### Change in volume per atom, substitution energy and distance to the site's neighbours of gallium-doped crystals that contain oxygen

The change in volume per atom, substitution energy and distance to the site's neighbours given here for 14 gallium-doped crystals that contain oxygen are calculated values, obtained with PET-OMat-S in UPET 0.3.1.

```
crystal    crystal structure                      defect  change in volume (%)  substitution energy (eV)  mean distance to neighbours (Å)
Cd2SiGeO6                 R3  Ga-doped, cell of 40 atoms                 1.645                     3.286                           2.0140
SrTi2PbO6               I4mm  Ga-doped, cell of 40 atoms                 1.733                     0.705                           2.5512
ZrSiO4              I4_1/amd  Ga-doped, cell of 36 atoms                 2.096                     5.263                           1.8168
BaGeB2O6                 R-3  Ga-doped, cell of 70 atoms                 0.458                     0.352                           2.0066
BaIn2O4               P2_1/m  Ga-doped, cell of 28 atoms                −1.905                    −0.143                           2.1111
Mg2Zn5O7                 R3m  Ga-doped, cell of 42 atoms                 0.600                     0.027                           1.9162
MgZnO2                  P3m1  Ga-doped, cell of 32 atoms                 0.786                     0.166                           1.9178
NaSn2BiO6                 R3  Ga-doped, cell of 30 atoms                −1.749                     0.977                           2.0693
Mg2Zn3O5                 R3m  Ga-doped, cell of 30 atoms                 0.706                    −0.044                           1.9209
ScAlO3                   R32  Ga-doped, cell of 40 atoms                 0.846                     2.877                           2.0443
SiGeN2O                   Cm  Ga-doped, cell of 30 atoms                 2.370                     3.186                           1.8862
Hf2SiSnO8              I-4m2  Ga-doped, cell of 48 atoms                 1.334                     4.401                           1.8522
CdSO4                 Pmn2_1  Ga-doped, cell of 24 atoms                −0.951                     1.157                           2.2892
MgZnCd2O4               P3m1  Ga-doped, cell of 32 atoms                −1.919                    −1.804                           1.8985
```

A larger change in volume per atom is in general accompanied by a higher substitution energy. The tendency is not followed by Ga-doped MgZnO2 and Ga-doped CdSO4. Although the change in volume per atom of Ga-doped MgZnO2 is larger (0.786 % against −0.951 %), its substitution energy is lower than that of Ga-doped CdSO4 (0.166 eV against 1.157 eV). Defect energies are stated for neutral defects, with atoms exchanged with the pure elements.